We calculated Young's modulus and elastic constant C11 for 21 crystals that contain ruthenium. The method was PBEsol and the program was the unnamed code. The results are collected in the table below.

| crystal | structure | Young's modulus (GPa) | C11 (GPa) |
|---|---|---|---|
| V2Ru3Ge2 | R3m | 227.89 | 362.72 |
| Ti2AlRu | P4/mmm | 144.95 | 226.37 |
| AlCuIrRu | P4mm | 263.39 | 346.61 |
| Ta2PtRu | I4/mmm | 254.43 | 327.75 |
| Ti5Ru3 | P4/mmm | 249.25 | 376.40 |
| RuWSi | half-Heusler | 229.81 | 323.08 |
| HfRuWC | P-6m2 | 314.19 | 434.92 |
| NbAlRhRu | P4mm | 245.31 | 336.47 |
| IrRu2 | CdI2 type | 588.13 | 716.34 |
| Al5RuW2 | P4/mmm | 200.55 | 239.87 |
| RuSn2 | I4/mcm | 177.97 | 235.30 |
| Sr2LaRuO6 | R-3 | 111.83 | 217.00 |
| AlRuWC | P-6m2 | 271.90 | 435.82 |
| TaRuCN | P3m1 | 298.57 | 418.00 |
| K2NbRuO6 | Fm-3m | 293.38 | 415.64 |
| ThRu2Ge2 | I4/mmm | 196.74 | 250.08 |
| Ti2CuRu | P4mm | 188.90 | 238.48 |
| GaRu | CsCl type | 269.09 | 330.69 |
| Al2CoRu | P4/mmm | 295.33 | 323.20 |
| HfPdRuSi2 | I-4m2 | 231.92 | 296.54 |
| AgRu2W | Heusler | 179.36 | 298.34 |

For most crystals here, the elastic constant C11 and the Young's modulus change in the same direction. A higher elastic constant C11 usually comes with a higher Young's modulus. Ti5Ru3 and Al2CoRu go against this tendency. Ti5Ru3 has the higher elastic constant C11 of the two (376.40 GPa and 323.20 GPa), but its Young's modulus of 249.25 GPa is lower than that of Al2CoRu, which is 295.33 GPa.